## Results for crystals of space group Cmm2: minimum optical phonon frequency, volume per atom and bulk modulus

Using SevenNet 0.13.0 at the SevenNet-l3i5 level, we obtain the minimum optical phonon frequency, volume per atom and bulk modulus of 9 crystals of space group Cmm2, listed in the table.

```
crystal     min. optical phonon at Γ (cm⁻¹)  volume per atom (Å³)  bulk modulus (GPa)
MnFe2CoB2                             82.70                   8.9               247.0
Nb2WMo3                               40.31                  16.6               241.8
W2SiGeO8                             129.33                  10.6               226.8
Si2GeSnO8                            177.67                   9.5               223.8
Hf2TaWO8                              65.62                  12.6               211.0
SiGeSn2O8                            146.00                  10.6               198.4
Ba3Ti2SnO9                            76.12                  13.8               126.4
SrZrAg2Te4                            32.63                  33.4                19.1
ZrAg2PbTe4                            27.53                  36.3                12.4
```

The bulk modulus spans from 12.4 GPa for ZrAg2PbTe4 to 247.0 GPa for MnFe2CoB2. The bulk modulus and the volume per atom tend to run in opposite directions: where the bulk modulus is higher, the volume per atom is usually smaller. Nb2WMo3 departs from this tendency. Its bulk modulus is higher than that of SiGeSn2O8 (241.8 GPa against 198.4 GPa), but its volume per atom is larger (16.6 Å³ against 10.6 Å³). The mean bulk modulus is 226.5 GPa among the 3 crystals that contain tungsten and 137.8 GPa among the others.